Calculated volume per atom and density for crystals of space group I422

PET-OMAD-S calculations in UPET supply the volume per atom and density for the 14 crystals of space group I422 of this table. The column of mean atomic mass is taken from the formula of each crystal.

```
crystal    mean atomic mass (u)  volume per atom (Å³)  density (g/cm³)
SrCaO4                       32                12.333             4.30
Al4CuRu                      45                15.072             5.00
ZnAl4Cu                      39                15.222             4.31
Al4CuPt                      61                15.234             6.66
CsKH2F4                      31                16.094             3.22
NaAgB2Se4                    59                18.139             5.36
Hf4ZnSi                     135                18.537            12.05
GaIn3P4                      67                19.353             5.77
PtRhPb4                     188                22.399            13.92
LiRhPb4                     156                22.472            11.56
Na4MgCu                      30                27.600             1.80
Na4MgAu                      52                27.608             3.14
Na4MgAg                      37                28.973             2.14
KNaAl2Te4                    78                29.587             4.39
```

A higher density mostly goes with a higher mean atomic mass. SrCaO4 has a higher density than Na4MgAu (4.30 g/cm³ against 3.14 g/cm³). Its mean atomic mass, at 32 u, is nevertheless lower than the 52 u of Na4MgAu. The heavier atoms of Na4MgAu would raise its density, but they take up more room: 27.608 Å³ per atom against 12.333 Å³ for SrCaO4. As density is mean atomic mass over volume per atom, this makes Na4MgAu less dense than SrCaO4. Of the crystals listed, PtRhPb4 has the highest density, at 13.92 g/cm³, and Na4MgCu the lowest, at 1.80 g/cm³. A mean density of 2.36 g/cm³ holds for the 3 crystals that contain magnesium, and one of 6.96 g/cm³ for the others. Down one group of the periodic table, the density rises at every step: Na4MgCu 1.80 g/cm³, Na4MgAg 2.14 g/cm³, Na4MgAu 3.14 g/cm³.